This table holds calculated minimum optical phonon frequency and elastic constant C33 for 13 crystals of space group P3m1 that contain sulfur. The method is PET-OMAD-S, the program UPET. The formula alone fixes the mean atomic mass, so it is not a result of the calculations.

| crystal | min. optical phonon at Γ (cm⁻¹) | C33 (GPa) | mean atomic mass (u) |
|---|---|---|---|
| InBiS2 | 31 | 8.90 | 96.98 |
| Pb3TeSeS | 41 | 62.64 | 143.37 |
| Mg4TeSe2S | 26 | 65.73 | 51.85 |
| MgHg2SeS2 | 20 | 79.44 | 94.76 |
| Cd2HgTeS2 | 22 | 82.98 | 102.86 |
| Zn2Cd4TeS5 | 23 | 100.87 | 72.36 |
| MgZn2SeS2 | 49 | 118.90 | 49.69 |
| CdZnS2 | 54 | 124.33 | 60.48 |
| Zn6Te2SeS3 | 27 | 125.10 | 68.55 |
| In2CS | 67 | 130.81 | 68.43 |
| CuAsS2 | 24 | 151.44 | 50.65 |
| Ga2CS | 104 | 156.00 | 45.88 |
| Al2CS | 152 | 169.23 | 24.51 |

The elastic constant C33 is highest for Al2CS and lowest for InBiS2, at 169.23 GPa and 8.90 GPa. As a rule, where the mean atomic mass is higher, the elastic constant C33 is lower. Compare Zn2Cd4TeS5 with Mg4TeSe2S: mean atomic mass 72.36 u against 51.85 u, elastic constant C33 100.87 GPa against 65.73 GPa. The mean atomic mass of Zn2Cd4TeS5 is higher, and still its elastic constant C33 is higher. In the series Al2CS 169.23 GPa, Ga2CS 156.00 GPa, In2CS 130.81 GPa, one element moves down its group and the elastic constant C33 falls at each step. Averaged over the 3 crystals that contain carbon, the elastic constant C33 is 152.01 GPa, against 92.03 GPa for the others. Whether each of these crystals can actually be made is not shown by such calculations, and some are known only on paper.